**Table of distance to the site's neighbours, change in volume per atom and maximum gap near the Fermi level for point defects in crystals that contain cadmium**

The distance to the site's neighbours, change in volume per atom and maximum gap near the Fermi level given below were computed for 20 point defects in crystals that contain cadmium at the r2SCAN level, with the unnamed plane-wave code used for all runs.

```
crystal	crystal structure	defect	mean distance to neighbours (Å)	change in volume (%)	max. gap near the Fermi level (eV)
CdSnO3	Pnma	Ga-doped, cell of 40 atoms	2.01	-1.199	1.6
AlCdBiTe	R3m	P-doped, cell of 28 atoms	2.46	-2.318	0.4
ZnCd2S3	Imm2	P-doped, cell of 30 atoms	2.46	0.235	1.2
GaCd2CuS4	I-42m	Ag-doped, cell of 40 atoms	2.55	1.444	1.0
Ga4CdO7	C2/c	Si-doped, cell of 24 atoms	1.65	-0.139	2.7
Cd2AsP3	C2	In-doped, cell of 24 atoms	2.72	1.325	0.6
ZnCdSeS	R3m	Ga-doped, cell of 32 atoms	2.47	1.282	0.7
CdPbSeS	R3m	Sb-doped, cell of 28 atoms	2.63	-0.440	1.3
CdGeP2	I-42d	Te-doped, cell of 40 atoms	2.78	1.247	1.0
InCdSbTe	R3m	Bi-doped, cell of 28 atoms	2.88	0.668	0.3
CdSiAs2	I-42d	Ga-doped, cell of 40 atoms	2.54	-0.152	0.9
Cd3SeS2	Imm2	Br-doped, cell of 30 atoms	2.90	2.935	1.3
Cd5HgSeS5	P31m	20% As	2.59	1.725	0.8
Cd3Se2S	Cm	Cl-doped, cell of 36 atoms	2.81	1.915	1.1
BeCdGe2As4	I-4	Si-doped, cell of 40 atoms	2.39	-0.466	0.7
Mg2CdSe3	Cc	I-doped, cell of 36 atoms	2.99	2.842	2.4
BeCdGe2P4	I-4	Ag-doped, cell of 40 atoms	2.43	-0.675	1.1
CdP2	Pna2_1	Zn-doped, cell of 24 atoms	2.44	-2.081	1.6
CdCu2GeSe4	I-42m	Ga-doped, cell of 32 atoms	2.42	-0.082	0.3
CdSiP2	I-42d	10% Ga	2.44	-0.929	1.5
```

On the whole, change in volume per atom increases along with distance to the site's neighbours: where the distance to the site's neighbours is larger, the change in volume per atom is usually larger too. An exception is found for P-doped AlCdBiTe and Si-doped Ga4CdO7: P-doped AlCdBiTe has the larger distance to the site's neighbours of the two (2.46 Å against 1.65 Å), yet its change in volume per atom is smaller (-2.318 % against -0.139 %). The same is seen when Bi-doped InCdSbTe is compared with Cd5HgSeS5 with 20% As. Although the distance to the site's neighbours of Bi-doped InCdSbTe is larger (2.88 Å vs. 2.59 Å), the change in volume per atom of Bi-doped InCdSbTe is smaller, at 0.668 % compared with 1.725 % for Cd5HgSeS5 with 20% As.